# Maximum zone-centre phonon frequencies without LO shift in a set of crystals of space group Imm2 that contain lead

This table collects PET-OMat-S results for the maximum zone-centre phonon frequencies without LO shift of 10 crystals of space group Imm2 that contain lead. I performed the calculations with UPET. The mean atomic mass in the table is not a result of the calculations but follows directly from each formula.

<table>
<tr><th>crystal</th><th>max. phonon at Γ, no LO shift (cm⁻¹)</th><th>mean atomic mass (u)</th></tr>
<tr><td>GePb5C4</td><td>493.7</td><td>116</td></tr>
<tr><td>Ge2Pb5C3</td><td>459.6</td><td>122</td></tr>
<tr><td>Ge3Sn3Pb4</td><td>203.2</td><td>140</td></tr>
<tr><td>Ge2Sn3Pb</td><td>209.1</td><td>118</td></tr>
<tr><td>MgPb2SeS2</td><td>233.8</td><td>97</td></tr>
<tr><td>GeSn2Pb7</td><td>174.1</td><td>176</td></tr>
<tr><td>Pb3TeSeS</td><td>162.3</td><td>143</td></tr>
<tr><td>SnPb4Te4Se</td><td>118.4</td><td>154</td></tr>
<tr><td>SnPb2TeS2</td><td>187.2</td><td>121</td></tr>
<tr><td>Ge9Pb</td><td>266.5</td><td>86</td></tr>
</table>

As a rule, though not without exceptions, the crystals with a higher mean atomic mass are those whose maximum zone-centre phonon frequency without LO shift is lower. An exception is found for GePb5C4 and Ge9Pb: the mean atomic mass of GePb5C4 is higher (116 u against 86 u), yet its maximum zone-centre phonon frequency without LO shift is higher (493.7 cm⁻¹ against 266.5 cm⁻¹). Among the crystals, 5 contain tin. Their mean maximum zone-centre phonon frequency without LO shift is 178.4 cm⁻¹, compared with 323.2 cm⁻¹ for the others.